Crystals that contain silicon, calculated formation energies

Using GPAW with PBEsol, we computed the formation energies of 9 crystals that contain silicon. The table gives the values. The mean atomic mass needed no calculation beyond the formula.

<table>
<tr><th>crystal</th><th>structure</th><th>formation energy (eV/atom)</th><th>mean atomic mass (u)</th></tr>
<tr><td>Si2Sn3Pb3</td><td>Pmm2</td><td>0.25</td><td>129</td></tr>
<tr><td>TaPt7Si8</td><td>Pm</td><td>-0.66</td><td>111</td></tr>
<tr><td>IrSi</td><td>zinc blende</td><td>-0.07</td><td>110</td></tr>
<tr><td>CoPtSi2</td><td>P4mm</td><td>-0.54</td><td>78</td></tr>
<tr><td>Co3PtSiGe3</td><td>Pm</td><td>-0.42</td><td>77</td></tr>
<tr><td>Ni3PtSi4</td><td>Pm</td><td>-0.61</td><td>60</td></tr>
<tr><td>NbSiP</td><td>P4/nmm</td><td>-0.78</td><td>51</td></tr>
<tr><td>ZrFe6Si5Ge</td><td>P-6m2</td><td>-0.55</td><td>49</td></tr>
<tr><td>Zn2SiO4</td><td>spinel</td><td>-1.96</td><td>32</td></tr>
</table>

The formation energy ranged from -1.96 eV/atom for Zn2SiO4 to 0.25 eV/atom for Si2Sn3Pb3. On the whole, the formation energy tended to be higher where the mean atomic mass was higher. TaPt7Si8 and Co3PtSiGe3 went against the tendency. The mean atomic mass was higher for TaPt7Si8 (111 u) than for Co3PtSiGe3 (77 u), while the formation energy of TaPt7Si8 (-0.66 eV/atom) was lower than that of Co3PtSiGe3 (-0.42 eV/atom).